### Ionisation energy, minimum direct gap and electron affinity of films that contain arsenic

Below are the ionisation energy, minimum direct gap and electron affinity of 8 films that contain arsenic. All values were calculated with PBEsol+D3(BJ), using VASP. Before these calculations, the structures were relaxed with r2SCAN.

<table>
<tr><th>crystal</th><th>crystal structure</th><th>film</th><th>ionisation energy (eV)</th><th>minimum direct gap (eV)</th><th>electron affinity (eV)</th></tr>
<tr><td>AlGa4As5(010)</td><td>Cm</td><td>8.1 Å</td><td>5.066</td><td>1.24</td><td>4.1</td></tr>
<tr><td>Al2GaAs3(11-20)</td><td>P3m1</td><td>8.0 Å</td><td>5.260</td><td>1.40</td><td>4.2</td></tr>
<tr><td>AlGa2Sb2As(100)</td><td>Imm2</td><td>8.6 Å</td><td>4.686</td><td>0.47</td><td>4.2</td></tr>
<tr><td>CdSnAs2(110)</td><td>I-42d</td><td>6.5 Å</td><td>5.021</td><td>0.61</td><td>4.7</td></tr>
<tr><td>CaBe2As2(11-20)</td><td>P-3m1</td><td>7.7 Å</td><td>4.115</td><td>1.82</td><td>2.8</td></tr>
<tr><td>Ga2InSbAs2(100)</td><td>Imm2</td><td>6.3 Å</td><td>4.802</td><td>0.68</td><td>4.6</td></tr>
<tr><td>Al4GaAs5(010)</td><td>Cm</td><td>8.0 Å</td><td>5.316</td><td>1.42</td><td>4.2</td></tr>
<tr><td>BeSnAs2(110)</td><td>I-42d</td><td>4.0 Å</td><td>5.182</td><td>1.20</td><td>4.4</td></tr>
</table>

A larger electron affinity generally goes with a smaller minimum direct gap. Compare Ga2InSbAs2(100) with AlGa2Sb2As(100): the electron affinity is 4.6 eV and 4.2 eV, so Ga2InSbAs2(100) has the larger electron affinity. The minimum direct gap of Ga2InSbAs2(100) (0.68 eV) is nevertheless larger than that of AlGa2Sb2As(100) (0.47 eV).